Computed maximum shift of a host atom and defect formation energy for point defects in crystals that contain tin

The table below lists 12 point defects in crystals that contain tin with their maximum shift of a host atom and defect formation energy, all calculated with PET-OMat-S in UPET 0.3.1.

```
crystal       crystal structure                                              defect  max. shift of a host atom (Å)  defect formation energy (eV)
Si7Sn2C                      Cm          Si vacancy (site 1 of 7), cell of 29 atoms                          2.447                           1.6
Si7Sn                        Pm         Si vacancy (site 6 of 14), cell of 31 atoms                          2.164                           1.9
Sn3Se5S                       –  Sn vacancy (next to 6 Se), sheet, cell of 26 atoms                          1.194                           3.7
SiGe4Sn3                   P3m1          Sn vacancy (site 1 of 3), cell of 31 atoms                          0.607                           1.7
Mg4Si2GeSnN8                 P1          Si vacancy (site 1 of 2), cell of 31 atoms                          0.474                          10.9
Sn2SeS3                    Ima2           S vacancy (site 2 of 2), cell of 23 atoms                          0.450                           1.3
Si3Sn                     P-4m2         Si vacancy (next to 4 Si), cell of 31 atoms                          0.437                           2.8
Si4SnC5                    P3m1          Si vacancy (site 2 of 4), cell of 29 atoms                          0.378                           6.9
GeSn                       P3m1   Sn-on-Ge antisite (site 1 of 3), cell of 24 atoms                          0.169                          −0.1
Si2GeSn3N8                 Imm2          Sn vacancy (6-fold site), cell of 27 atoms                          0.137                           6.3
Ti6ZnSn                   P-6m2          Ti vacancy (site 2 of 2), cell of 23 atoms                          0.076                           1.7
TiNiSn             half-Heusler                        Sn vacancy, cell of 23 atoms                          0.047                           4.4
```

The defect formation energy ranges from −0.1 eV for the Sn-on-Ge antisite in GeSn up to 10.9 eV for the Si vacancy in Mg4Si2GeSnN8. The defect formation energy does not follow the maximum shift of a host atom in any clear way across these crystals.

Defects are taken as neutral, and atoms removed or added are exchanged with the pure elements.